Below are PBEsol values of lattice parameter a and density for 6 crystals with the zinc-blende structure that contain sulfur, obtained with GPAW 26.7.0.

| crystal | a (Å) | density (g/cm³) |
|---|---|---|
| SnS | 6.4077 | 3.807 |
| HgS | 5.8939 | 7.548 |
| ZnS | 5.3590 | 4.205 |
| CdS | 5.8170 | 4.875 |
| PbS | 6.5348 | 5.695 |
| LuS | 5.8891 | 6.733 |

PbS has the largest lattice parameter a (6.5348 Å), ZnS the smallest (5.3590 Å). Here the lattice parameter a does not follow the density in any evident way. With only one element changing down its group, the lattice parameter a climbs throughout: ZnS 5.3590 Å, CdS 5.8170 Å, HgS 5.8939 Å.